### Crystals with the zinc-blende structure and their calculated elastic constant C12, density, transverse speed of sound and maximum zone-centre phonon frequency without LO shift

Listed below are the elastic constant C12, density, transverse speed of sound and maximum zone-centre phonon frequency without LO shift of 11 crystals with the zinc-blende structure, as calculated in SevenNet 0.13.0 with SevenNet-0.

```
crystal  C12 (GPa)  density (g/cm³)  transverse speed of sound (km/s)  max. phonon at Γ, no LO shift (cm⁻¹)
InBi          27.7             6.69                             1.243                                115.89
InN           96.2             6.61                             2.723                                405.95
GaN          151.1             5.92                             3.790                                471.22
InAs          31.0             5.31                             1.752                                187.83
GeSn          33.5             5.30                             1.484                                185.53
GaSb          32.5             5.29                             1.747                                181.53
GaAs          44.9             5.05                             2.287                                217.25
InP           40.2             4.58                             2.603                                273.52
GaP           56.6             4.00                             2.620                                287.06
SiGe          58.3             3.82                             2.871                                330.88
BP           153.0             2.98                             4.822                                574.40
```

- The elastic constant C12 and the maximum zone-centre phonon frequency without LO shift tend to increase together: crystals with a higher elastic constant C12 mostly show a higher maximum zone-centre phonon frequency without LO shift.
- The tendency does not hold for GeSn and InAs. The elastic constant C12 is 33.5 GPa for GeSn and 31.0 GPa for InAs, but the maximum zone-centre phonon frequency without LO shift of GeSn, 185.53 cm⁻¹, is lower than the 187.83 cm⁻¹ of InAs.
- The elastic constant C12 decreases monotonically along InN 96.2 GPa, InP 40.2 GPa, InAs 31.0 GPa, a series in which one element descends a group of the periodic table.
- Among these crystals, the elastic constant C12 is highest for BP (153.0 GPa) and lowest for InBi (27.7 GPa).